Crystals of space group Pmm2: volume per atom, transverse speed of sound, longitudinal speed of sound and bulk modulus

This table holds calculated volume per atom, transverse speed of sound, longitudinal speed of sound and bulk modulus for 9 crystals of space group Pmm2. The method was PET-OMAD-S, and the program was UPET.

| crystal | volume per atom (Å³) | transverse speed of sound (km/s) | longitudinal speed of sound (km/s) | bulk modulus (GPa) |
|---|---|---|---|---|
| SiSnPbC | 22.253 | 2.07 | 4.00 | 70 |
| Au6GeSn | 17.797 | 1.09 | 3.07 | 126 |
| NbVN2 | 9.566 | 5.29 | 8.84 | 305 |
| Ga4Sb3P | 26.116 | 2.35 | 4.18 | 55 |
| TaMoN2 | 10.264 | 3.72 | 6.73 | 330 |
| Nb2AsP | 16.395 | 3.37 | 6.14 | 166 |
| TaNbP2 | 15.512 | 3.43 | 6.03 | 189 |
| Si5Ge6Pb | 22.609 | 2.77 | 4.94 | 68 |
| HfTa2NbC4 | 11.239 | 3.53 | 6.23 | 280 |

The volume per atom is largest for Ga4Sb3P and smallest for NbVN2. As a rule, though not in every case, the crystals with a higher bulk modulus have a smaller volume per atom. TaMoN2 and NbVN2 go against this tendency. The bulk modulus of TaMoN2 is 330 GPa and that of NbVN2 is 305 GPa, but the volume per atom of TaMoN2, 10.264 Å³, is larger than that of NbVN2, 9.566 Å³. For the 3 crystals that contain tantalum, the volume per atom averages 12.338 Å³. The remaining crystals average 19.123 Å³.